**Computed values of distance to the site's neighbours and change in volume per atom for point defects in crystals that contain nitrogen**

Listed here are 14 point defects in crystals that contain nitrogen together with their distance to the site's neighbours and change in volume per atom, each value having been calculated at the LDA level in VASP.

```
crystal     crystal structure                                              defect  mean distance to neighbours (Å)  change in volume (%)
YAlGaN3                    Cm                          Si-doped, cell of 36 atoms                           1.7592                -1.447
ScAlInN3                 P3m1                          Zr-doped, cell of 24 atoms                           2.2293                -0.353
GaN                    Cmc2_1  6.25% C, +1.2% biaxial strain in the (11-20) plane                           1.9427                -0.054
ScAl2Ga3N6               P3m1                          Ge-doped, cell of 36 atoms                           1.8841                 0.407
Li5ScTeN2              P4/mmm                          Ge-doped, cell of 36 atoms                           1.8707                 0.459
Ga2PN                   P-4m2                           O-doped, cell of 32 atoms                           2.1254                 0.680
Sc2VN3                  P-3m1                          Ti-doped, cell of 24 atoms                           2.0960                 0.946
Si3N4                  P6_3/m                          Al-doped, cell of 28 atoms                           1.8233                 1.571
TaNb3N4                  Pmm2                                            16.7% Sb                           2.3521                 2.838
YSc2AlN4                 Pmmm                           S-doped, cell of 32 atoms                           2.3962                 2.843
Ti2Nb2CN3              I4/mmm                           P-doped, cell of 32 atoms                           2.3434                 3.300
Hf3CN2                  P-3m1                           P-doped, cell of 24 atoms                           2.4027                 3.489
GaAl3N4                  P3m1                           S-doped, cell of 32 atoms                           2.2454                 4.366
TiMo3N4                 P-3m1                                               25% S                           2.4064                10.289
```

- The extremes of the distance to the site's neighbours in this set are TiMo3N4 with 25% S, at 2.4064 Å, and Si-doped YAlGaN3, at 1.7592 Å, the former being the largest and the latter the smallest.
- A larger change in volume per atom is usually accompanied by a larger distance to the site's neighbours in this table.
- An exception is Al-doped Si3N4 compared with Zr-doped ScAlInN3. Its change in volume per atom is larger: 1.571 % versus -0.353 %. Its distance to the site's neighbours is smaller: 1.8233 Å versus 2.2293 Å.